For 6 crystals that contain arsenic, the table gives the volume per atom and band gap obtained from RPBE+D3 calculations in GPAW. Mean atomic masses in the table follow directly from the formulas and are not results of the calculations.

| crystal | mean atomic mass (u) | volume per atom (Å³) | band gap (eV) |
|---|---|---|---|
| Ga4As3N (P-43m) | 64.71 | 20.25 | 0.000 |
| GaInAs2 (P-4m2) | 83.60 | 26.29 | 0.000 |
| SnPbAsP (R3m) | 107.95 | 33.77 | 0.590 |
| Li3As (P6_3/mmc) | 23.94 | 15.45 | 0.629 |
| GaAlAs2 (P-4m2) | 61.64 | 23.42 | 1.057 |
| BAs (zinc blende) | 42.87 | 13.87 | 1.236 |

Where the mean atomic mass is higher, the volume per atom is usually larger too. The tendency does not hold for Ga4As3N and GaAlAs2. Of the two, Ga4As3N has the higher mean atomic mass (64.71 u against 61.64 u), while its volume per atom is smaller: 20.25 Å³ against 23.42 Å³. Among these crystals, SnPbAsP has the largest volume per atom, at 33.77 Å³, while BAs has the smallest, at 13.87 Å³.

Band gaps calculated with RPBE+D3 are usually smaller than measured ones.